We calculated the minimum direct gaps of 14 crystals that contain lanthanum with TPSS, using Quantum ESPRESSO 7.5, and the results are given below. The structures had been relaxed beforehand with r2SCAN. Unlike the other columns, the mean atomic mass was fixed by the formula alone.

```
crystal     structure  minimum direct gap (eV)  mean atomic mass (u)
LaBr3          P6_3/m                      3.5                  94.7
LaHfNO2          Pmma                      1.3                  72.7
LaTaO4           P2/c                      4.4                  64.0
La3NbO7          Cmcm                      3.2                  56.5
LaZrNO2    I2_12_12_1                      2.6                  55.2
LaAlS3           R-3c                      1.7                  52.4
KLaSiS4        P2_1/m                      2.9                  47.8
LaYNb2O8           P2                      3.8                  45.1
La2MgTiO6      P4/mmm                      2.1                  44.6
La2Ti2O7        Fd-3m                      3.2                  44.1
NaLaZr2O6       Fm-3m                      3.1                  44.0
LaAlO3           R-3c                      4.0                  42.8
LaVO4        I4_1/amd                      3.3                  42.3
KLaTiO4        P4/nmm                      2.8                  41.4
```

The mean atomic mass and the minimum direct gap did not appear to be related in any clear way here.